### Calculated surface energy and mean nearest-neighbour distance of films with (001) faces that contain oxygen

In the following table, 8 films with (001) faces that contain oxygen are compared by their surface energy and mean nearest-neighbour distance, each value calculated with PBEsol in VASP.

```
crystal	crystal structure	film	surface energy (J/m²)	mean nearest-neighbour distance (Å)
Bi2O3(001)	P-42_1c	5.5 Å	0.544	2.115
TiGeO4(001)	P2_1/c	9.8 Å	1.161	1.840
CsO2(001)	I4/mmm	17.9 Å	0.114	1.854
HfNb2O6(001)	P4_2/mnm	13.4 Å	1.102	1.983
CdO(001)	rock salt	14.1 Å	0.679	2.349
Al2SiO5(001)	Cmcm	4.5 Å	1.917	1.740
SrCuO2(001)	Cmcm	3.9 Å	0.920	1.976
Al4GeO8(001)	C2/m	7.6 Å	1.511	1.786
```

Where the surface energy is higher, the mean nearest-neighbour distance is mostly smaller. Against this trend, HfNb2O6(001) has a higher surface energy than CsO2(001) (1.102 J/m² and 0.114 J/m²), but a mean nearest-neighbour distance that is larger, 1.983 Å as opposed to 1.854 Å. Al2SiO5(001) has the highest surface energy in the table, 1.917 J/m², and CsO2(001) the lowest surface energy, 0.114 J/m².